Each row of the table is one of 9 films with (110) faces, and the columns give the minimum direct gap, surface energy and mean nearest-neighbour distance. These values were obtained by calculation with PBE in Quantum ESPRESSO.

```
crystal       crystal structure    film  minimum direct gap (eV)  surface energy (J/m²)  mean nearest-neighbour distance (Å)
KCl(110)              CsCl type  10.8 Å                      4.2                  0.182                               3.2779
Ta2O5(110)                 Cmmm   7.4 Å                      3.1                  0.532                               1.8861
MgTe(110)           zinc blende   9.2 Å                      2.5                  0.306                               2.7630
CaV2O6(110)                C2/m  13.8 Å                      2.5                  0.431                               1.7704
Ti2N2O(110)              Cmc2_1   5.2 Å                      2.2                  1.113                               1.8129
MgO(110)              rock salt  13.5 Å                      2.1                  2.140                               2.0765
KAg3Se2(110)               C2/m   8.5 Å                      2.1                  0.135                               2.6377
CdSe(110)           zinc blende   6.6 Å                      1.4                  0.293                               2.6339
ScAlN2(110)              P4/mmm   4.3 Å                      1.0                  1.026                               2.0535
```

The largest minimum direct gap belongs to KCl(110) (4.2 eV), the smallest to ScAlN2(110) (1.0 eV). The minimum direct gap and the surface energy do not follow each other in any clear way across these crystals.